For 8 crystals that contain oxygen, formation energy, mean nearest-neighbour distance and band gap were calculated with PW91 using GPAW 26.7.0. The results are tabulated below.

| crystal | formation energy (eV/atom) | mean nearest-neighbour distance (Å) | band gap (eV) |
|---|---|---|---|
| Zr3HfO8 (P-4m2) | -3.4874 | 2.071 | 4.1 |
| SnSiO4 (F-43m) | -1.9769 | 1.676 | 2.8 |
| HfTiPb2O6 (Amm2) | -2.4397 | 2.028 | 2.8 |
| AlGaO3 (Cm) | -2.4150 | 1.857 | 2.8 |
| Ba2SrO3 (P-3m1) | -2.5874 | 2.713 | 2.5 |
| Y2ScAlO6 (P4/mmm) | -3.1743 | 2.044 | 2.5 |
| HfSnO4 (Cmmm) | -2.5888 | 2.090 | 2.2 |
| CoPtO2 (R-3m) | -0.8756 | 1.940 | 0.0 |

The largest mean nearest-neighbour distance is found for Ba2SrO3 and the smallest mean nearest-neighbour distance for SnSiO4, at 2.713 Å and 1.676 Å. Crystals with a higher formation energy mostly have a smaller mean nearest-neighbour distance. An exception: the formation energy of Ba2SrO3 is higher than that of Zr3HfO8 (-2.5874 eV/atom against -3.4874 eV/atom), whereas its mean nearest-neighbour distance is larger (2.713 Å against 2.071 Å). For Ba2SrO3 and HfSnO4, the formation energy is nearly equal (-2.5874 eV/atom, -2.5888 eV/atom), whereas the mean nearest-neighbour distance is clearly not (2.713 Å, 2.090 Å).